### Effective hole mass and effective electron mass across crystals of two elements

This brief covers 13 crystals of two elements. Their effective hole mass and effective electron mass, as listed in the table, were calculated with LDA in FLEUR. The crystal structures had been relaxed beforehand with PBEsol. The values of mean atomic mass derive from the composition, not from the calculations.

| crystal | mean atomic mass (u) | hole mass (mₑ) | electron mass (mₑ) |
|---|---|---|---|
| CuI (zinc blende) | 95.22 | 0.35 | 0.134 |
| CdSe (wurtzite) | 95.69 | 0.13 | 0.040 |
| SiC (zinc blende) | 20.05 | 0.50 | 0.293 |
| GaN (wurtzite) | 41.87 | 0.42 | 0.176 |
| ZrO2 (fluorite) | 41.07 | 0.71 | 0.750 |
| CsAu (CsCl type) | 164.94 | 0.14 | 0.210 |
| ZnSe (zinc blende) | 72.18 | 0.20 | 0.082 |
| ZnO (zinc blende) | 40.69 | 0.40 | 0.120 |
| AlP (wurtzite) | 28.98 | 0.43 | 0.319 |
| SiO2 (rutile) | 20.03 | 1.25 | 0.450 |
| ZnTe (zinc blende) | 96.49 | 0.17 | 0.075 |
| AlSb (zinc blende) | 74.37 | 0.17 | 0.345 |
| CdTe (wurtzite) | 120.00 | 0.14 | 0.047 |

The table shows effective hole mass and mean atomic mass moving in opposite directions: where the effective hole mass is larger, the mean atomic mass is mostly lower. The tendency does not hold for ZrO2 compared with AlP. Although the effective hole mass of ZrO2 is larger, 0.71 mₑ as opposed to 0.43 mₑ, its mean atomic mass of 41.07 u is higher than the 28.98 u of AlP.